Computed lattice parameter a, density and formation energy of selected crystals of space group P-4m2 that contain mercury

For 7 crystals of space group P-4m2 that contain mercury, the lattice parameter a, density and formation energy given here were calculated with PBE, using Quantum ESPRESSO. The mean atomic mass is taken from the formula of each crystal, not from the calculations.

```
crystal      a (Å)  mean atomic mass (u)  density (g/cm³)  formation energy (eV/atom)
CdHgS2        4.22                  94.3             5.90                       -0.38
HgPbS2        4.46                 118.0             6.23                       -0.22
Na4Tl3Hg      5.34                 113.2             6.87                       -0.16
RbCd2Hg2As3   5.16                 117.0             7.12                       -0.07
Hg2TeS        4.49                 140.2             7.31                       -0.11
Hg2TeSe       4.57                 151.9             7.50                       -0.18
ZnHgO2        3.39                  74.5             8.21                       -0.76
```

Na4Tl3Hg shows the largest lattice parameter a in the table (5.34 Å), while the smallest belongs to ZnHgO2 (3.39 Å). Where the formation energy is higher, the lattice parameter a is mostly larger as well. For RbCd2Hg2As3 (formation energy -0.07 eV/atom, lattice parameter a 5.16 Å) and Na4Tl3Hg (formation energy -0.16 eV/atom, lattice parameter a 5.34 Å), the tendency fails: the higher formation energy belongs to RbCd2Hg2As3, yet its lattice parameter a is smaller.